Films with (11-20) faces compared by electron affinity, ionisation energy and band gap

The table covers 11 films with (11-20) faces. Each row gives electron affinity, ionisation energy and band gap as calculated with PBEsol, using VASP. These values use structures that I first relax with r2SCAN.

| crystal | crystal structure | film | electron affinity (eV) | ionisation energy (eV) | band gap (eV) |
|---|---|---|---|---|---|
| Rb2PtC2(11-20) | P-3m1 | 5.5 Å | 0.58 | 1.212 | 0.64 |
| Y2ScAlO6(11-20) | P-6m2 | 7.1 Å | 1.91 | 5.119 | 3.21 |
| CsGeCl3(11-20) | R3m | 7.7 Å | 2.72 | 5.829 | 3.11 |
| CdSiSbN(11-20) | P3m1 | 3.9 Å | 3.31 | 4.954 | 1.64 |
| BaCd2P2(11-20) | P-3m1 | 6.7 Å | 3.36 | 3.858 | 0.50 |
| ScInN2(11-20) | P3m1 | 8.9 Å | 3.41 | 4.612 | 1.20 |
| AlBPN(11-20) | P3m1 | 11.1 Å | 3.50 | 4.983 | 1.48 |
| LiTaO3(11-20) | R3c | 7.8 Å | 3.92 | 7.046 | 3.12 |
| MgCdSe2(11-20) | R3m | 10.8 Å | 4.12 | 5.921 | 1.80 |
| Ge2SnTe2Se(11-20) | P3m1 | 6.3 Å | 4.31 | 4.996 | 0.68 |
| B2PN(11-20) | R3m | 8.6 Å | 4.66 | 4.862 | 0.20 |

The band gap is largest for Y2ScAlO6(11-20), at 3.21 eV, and smallest for B2PN(11-20), at 0.20 eV. As a rule, though not a strict one, a crystal with a higher ionisation energy also has a larger band gap.

Compare MgCdSe2(11-20) with Y2ScAlO6(11-20). The ionisation energy is 5.921 eV for MgCdSe2(11-20) and 5.119 eV for Y2ScAlO6(11-20). The band gap is 1.80 eV and 3.21 eV. So MgCdSe2(11-20) has the higher ionisation energy and yet the smaller band gap. CsGeCl3(11-20) has a band gap of 3.11 eV and MgCdSe2(11-20) one of 1.80 eV, although their ionisation energy is almost the same (5.829 eV and 5.921 eV).